Here we look at 10 point defects in crystals that contain sulfur. For each one, the table gives the density of states near the Fermi level and distance to the site's neighbours as calculated with PBEsol using VASP.

<table>
<tr><th>crystal</th><th>crystal structure</th><th>defect</th><th>DOS within 0.4 eV of the Fermi level (states/eV per atom)</th><th>mean distance to neighbours (Å)</th></tr>
<tr><td>Al2CS</td><td>R3m</td><td>14.3% P</td><td>0.2</td><td>1.80</td></tr>
<tr><td>CuAsS</td><td>Pnma</td><td>Ge-doped, cell of 24 atoms</td><td>0.2</td><td>2.41</td></tr>
<tr><td>Zr2CS</td><td>P6_3/mmc</td><td>25% Cl</td><td>0.3</td><td>2.80</td></tr>
<tr><td>Co2CuS4</td><td>spinel</td><td>Bi-doped, cell of 28 atoms</td><td>0.4</td><td>2.55</td></tr>
<tr><td>ZrWCS</td><td>P-6m2</td><td>Te-doped, cell of 32 atoms</td><td>0.4</td><td>2.79</td></tr>
<tr><td>NbWSeS3</td><td>–</td><td>16.7% Cl, sheet</td><td>0.4</td><td>2.49</td></tr>
<tr><td>BaNiS2</td><td>P4/nmm</td><td>25% Al</td><td>0.5</td><td>2.35</td></tr>
<tr><td>Co3S4</td><td>Fd-3m</td><td>8.33% Ni</td><td>0.6</td><td>2.13</td></tr>
<tr><td>MnS</td><td>rock salt</td><td>6.25% Cr</td><td>0.6</td><td>2.43</td></tr>
<tr><td>NiS2</td><td>Pa-3</td><td>Se-doped, cell of 24 atoms</td><td>0.7</td><td>2.35</td></tr>
</table>

The largest distance to the site's neighbours belongs to Zr2CS with 25% Cl, at 2.80 Å. At the other end sits Al2CS with 14.3% P, whose distance to the site's neighbours of 1.80 Å is the smallest in the table. Next, look at distance to the site's neighbours against density of states near the Fermi level. Here the values do not follow any clear pattern.